**Calculated density and volume per atom for crystals of two elements**

Here are 8 crystals of two elements with their density and volume per atom. Every value comes from a PBE calculation in Quantum ESPRESSO.

| crystal | structure | density (g/cm³) | volume per atom (Å³) |
|---|---|---|---|
| NbW | P4/mmm | 13.51 | 17.011 |
| InPd | P-3m1 | 9.15 | 20.082 |
| RuSb2 | Pnnm | 8.72 | 21.882 |
| In2Bi | antifluorite | 6.99 | 34.735 |
| AlIn | Cmmm | 5.30 | 22.227 |
| Ge4Sn | R3m | 5.16 | 26.329 |
| LiIn | CsCl type | 5.14 | 19.649 |
| CaSi2 | P4_332 | 2.46 | 21.617 |

Plot volume per atom against density for this set and you get a scatter without an obvious trend. Density is the mean atomic mass divided by the volume per atom. With the mass in u and the volume in Å³, multiplying by 1.6605 gives g/cm³. The density spans from CaSi2, at 2.46 g/cm³, to NbW, at 13.51 g/cm³. With PBE, volumes tend to be slightly too large, which makes the densities slightly too low.